Given: the density of states near the Fermi level and Fermi velocity of 13 crystals that contain aluminium, as calculated with revPBE in GPAW 26.7.0.

```
crystal     structure  DOS within 0.2 eV of the Fermi level (states/eV per atom)  mean Fermi velocity (×10⁵ m/s)
AlFe2Mo       Heusler                                                       0.92                           1.757
VAl2           P6/mmm                                                       0.98                           2.285
AlCu2Ag         F-43m                                                       0.28                          12.267
AlFe        CsCl type                                                       1.14                           2.974
Al2Pt    antifluorite                                                       0.40                           9.867
Al2Mo          I4/mmm                                                       0.96                           2.988
AlNi           P4/mmm                                                       0.43                           7.151
Al2AsP           R-3m                                                       0.33                           6.995
AlRu        CsCl type                                                       0.84                           5.324
ZrZn2Al        P4/mmm                                                       0.34                           5.970
Al2W     antifluorite                                                       1.18                           3.680
AlRu2Mo       Heusler                                                       0.99                           2.319
Al2Ni       CdI2 type                                                       0.40                           6.117
```

As a tendency, the density of states near the Fermi level is lower where the Fermi velocity is higher. Al2W breaks this tendency: its Fermi velocity is higher than that of AlFe2Mo (3.680 ×10⁵ m/s against 1.757 ×10⁵ m/s), yet its density of states near the Fermi level is higher (1.18 states/eV per atom against 0.92 states/eV per atom).